## Films with (100) faces: surface energy, electron affinity, mean nearest-neighbour distance and ionisation energy

The table lists the surface energy, electron affinity, mean nearest-neighbour distance and ionisation energy of 16 films with (100) faces. We calculate all values with PBEsol in GPAW.

| crystal | crystal structure | film | surface energy (J/m²) | electron affinity (eV) | mean nearest-neighbour distance (Å) | ionisation energy (eV) |
|---|---|---|---|---|---|---|
| Ga2SeS(100) | Pmn2_1 | 5.6 Å | 0.68 | 5.1 | 2.33 | 5.44 |
| Na2CdSnTe4(100) | I-42m | 4.1 Å | 0.19 | 4.2 | 2.92 | 5.50 |
| MgGeO3(100) | C2/m | 10.7 Å | 0.93 | 4.6 | 1.87 | 6.63 |
| TaBiTe4(100) | Pmn2_1 | 3.9 Å | 0.22 | 3.7 | 2.67 | 5.52 |
| GeO2(100) | Pbcn | 4.3 Å | 1.49 | 6.1 | 1.79 | 8.18 |
| BaCdAsF(100) | P4/nmm | 8.8 Å | 0.66 | 2.6 | 2.60 | 3.56 |
| Al2GaSb2As(100) | Imm2 | 6.4 Å | 0.66 | 4.9 | 2.52 | 5.02 |
| Sc2GeTe4(100) | I-4m2 | 8.7 Å | 0.36 | 4.2 | 2.79 | 4.68 |
| KC(100) | Immm | 7.0 Å | 0.31 | 0.9 | 2.09 | 3.86 |
| HfTiO4(100) | I-4m2 | 3.9 Å | 0.74 | 3.5 | 1.90 | 7.23 |
| Ta2ZnO6(100) | P4_2/mnm | 4.7 Å | 0.99 | 4.1 | 1.87 | 7.60 |
| YAgTe2(100) | P-42_1m | 10.4 Å | 0.53 | 4.7 | 2.79 | 5.20 |
| Si5Ge2C3(100) | C2 | 7.6 Å | 1.66 | 4.3 | 1.97 | 4.40 |
| SnO2(100) | I4/m | 16.0 Å | 0.89 | 6.4 | 2.04 | 7.18 |
| Ga3In2As5(100) | C2 | 18.5 Å | 0.83 | 3.9 | 2.51 | 4.77 |
| ScBSe3(100) | I-4m2 | 3.6 Å | 0.46 | 4.7 | 2.15 | 5.13 |

Si5Ge2C3(100) has the highest surface energy in the table (1.66 J/m²), and Na2CdSnTe4(100) has the lowest surface energy (0.19 J/m²). The surface energy and the mean nearest-neighbour distance mostly move in opposite directions: a higher surface energy usually comes with a smaller mean nearest-neighbour distance.

BaCdAsF(100) does not follow this trend. Its surface energy is higher than that of KC(100) (0.66 J/m² against 0.31 J/m²), but its mean nearest-neighbour distance is larger (2.60 Å against 2.09 Å). If we split the table, the 4 crystals that contain tellurium reach a mean surface energy of 0.33 J/m², and the rest reach 0.86 J/m².